We calculated band gaps for 10 crystals that contain sodium with PBEsol, using VASP 6.6.1, and put the results in the table below. The mean atomic mass is fixed by the formula alone and isn't an output of the calculations.

```
crystal       structure  mean atomic mass (u)  band gap (eV)
NaCaBO3            C2/c                    20          3.086
NaLiS            P4/nmm                    21          3.099
Na2TiO3            C2/c                    24          3.342
NaTi2O4          spinel                    26          0.000
KNa           CsCl type                    31          0.000
KNaCl2             Cmcm                    33          3.428
Na5LiBr2Cl4          C2                    35          4.500
Na3InS2            Pmmm                    41          0.000
Ba2NaCa4LiN2       Amm2                    49          0.000
Cs3NaI4           Pm-3m                   116          3.150
```

As far as this table goes, mean atomic mass and band gap look unrelated.